**Sulfur-doped crystals: change in volume per atom, gap between filled and empty levels and distance to the site's neighbours**

Below are 9 sulfur-doped crystals. For each, change in volume per atom, gap between filled and empty levels and distance to the site's neighbours were computed with r2SCAN in the unnamed plane-wave code.

```
crystal,crystal structure,defect,change in volume (%),gap between filled and empty levels (eV),mean distance to neighbours (Å)
Cu3PSe4,Pmn2_1,"S-doped, cell of 32 atoms",-1.1,0.40,2.246
KCl,rock salt,"S-doped, cell of 32 atoms",0.7,0.00,3.198
SiC,zinc blende,"S-doped, cell of 54 atoms",1.7,0.03,2.199
MgAl2O4,spinel,"S-doped, cell of 56 atoms",2.3,5.15,2.262
SrN6,Fddd,"S-doped, cell of 42 atoms",2.5,1.52,1.736
Si5GeN8,Pm,"S-doped, cell of 42 atoms",2.6,0.00,2.116
Ba2ZrO4,I4/mmm,"S-doped, cell of 35 atoms",4.1,3.30,2.474
SiGe5N8,I-4,"S-doped, cell of 28 atoms",5.0,0.00,2.255
Sr2SnO4,Cmce,"S-doped, cell of 28 atoms",5.7,2.73,2.453
```

- At the top for distance to the site's neighbours stands S-doped KCl, with 3.198 Å. At the bottom stands S-doped SrN6, with 1.736 Å.
- The gap between filled and empty levels does not follow the distance to the site's neighbours in any clear way.
- Averaged over the 3 crystals that contain nitrogen, the distance to the site's neighbours is 2.036 Å. Over all other crystals it is 2.472 Å.